### Calculated values of ionisation energy and mean nearest-neighbour distance: single layers

Calculated ionisation energy and mean nearest-neighbour distance are given below for 8 single layers. All values were obtained with PBE using VASP.

```
crystal,ionisation energy (eV),mean nearest-neighbour distance (Å)
IO3,8.09,1.873
LiInCl4,8.05,2.538
MoO2,6.68,2.041
Sc4Se3S3,6.49,2.571
Al3Se2S,5.93,2.399
Ga3TeSe2,5.58,2.518
In2NCl,5.57,2.209
Cu2Te4BrCl,5.18,2.462
```

The mean nearest-neighbour distance and the ionisation energy do not appear to be related in any consistent way here. LiInCl4 and Ga3TeSe2 have almost the same mean nearest-neighbour distance (2.538 Å and 2.518 Å) but clearly different values of ionisation energy (8.05 eV and 5.58 eV). Of the crystals listed, IO3 has the highest ionisation energy (8.09 eV) and Cu2Te4BrCl the lowest (5.18 eV).